Calculations with r2SCANh in VASP were carried out for 11 crystals that contain magnesium, and the resulting band gaps are collected in the table. All structures were relaxed with PBEsol before these calculations were carried out. No calculation is needed for the mean atomic mass, which is fixed by the formula of each crystal.

```
crystal	structure	mean atomic mass (u)	band gap (eV)
MgZnCd2O4	P-4m2	47	1.64
MgO	rock salt	20	6.49
Mg3HgSe2S2	Amm2	62	2.40
Ca2MgS3	Immm	33	3.64
Mg2GeO4	I-42d	26	4.88
SrMgHfTiO6	Pmm2	43	3.99
MgGaInO4	R3m	39	3.53
MgZnAsI	P3m1	73	1.41
Mg5ZnO6	Cmmm	24	4.48
MgCdCu4Sn2S8	P-42m	55	1.14
MgTe	wurtzite	76	3.67
```

Where a crystal has a larger band gap than another, its mean atomic mass is in most cases lower. A counterexample is given by MgTe and MgZnCd2O4. Although MgTe has the larger band gap (3.67 eV against 1.64 eV), a higher mean atomic mass is obtained for it (76 u against 47 u). Of all entries, MgO has the largest band gap, at 6.49 eV, while MgCdCu4Sn2S8 has the smallest band gap, at 1.14 eV.